## Computed Young's modulus, band gap and Poisson's ratio of crystals that contain barium

For 9 crystals that contain barium, the Young's modulus, band gap and Poisson's ratio given here were computed at the LDA level using GPAW.

| crystal | Young's modulus (GPa) | band gap (eV) | Poisson's ratio |
|---|---|---|---|
| BaIn3 (Cu3Au type) | 62 | 0.000 | 0.250 |
| BaPd2P2 (I4/mmm) | 138 | 0.000 | 0.298 |
| Ba2TaSbO6 (Fm-3m) | 166 | 1.628 | 0.319 |
| BaTiO3 (R3m) | 185 | 2.115 | 0.288 |
| Ba2TaAsO6 (Fm-3m) | 212 | 2.226 | 0.286 |
| Ba2ZrTiO6 (Fm-3m) | 282 | 2.362 | 0.246 |
| Ba2TiSnO6 (Fm-3m) | 278 | 3.126 | 0.243 |
| Ba2NbAlO6 (Fm-3m) | 282 | 3.142 | 0.249 |
| BaClF (P4/nmm) | 59 | 5.077 | 0.318 |

Among the crystals listed, Ba2TaSbO6 has the highest Poisson's ratio, at 0.319, while Ba2TiSnO6 has the lowest, at 0.243. The Poisson's ratios and Young's moduli broadly run against each other: where the Poisson's ratio is higher, the Young's modulus is mostly lower. A case that does not fit is the comparison of Ba2TaSbO6 (Poisson's ratio 0.319, Young's modulus 166 GPa) with BaIn3 (Poisson's ratio 0.250, Young's modulus 62 GPa), where the higher Poisson's ratio is accompanied by a higher Young's modulus. A mean Poisson's ratio of 0.259 is found for the 3 crystals that contain titanium, against 0.287 for all other entries.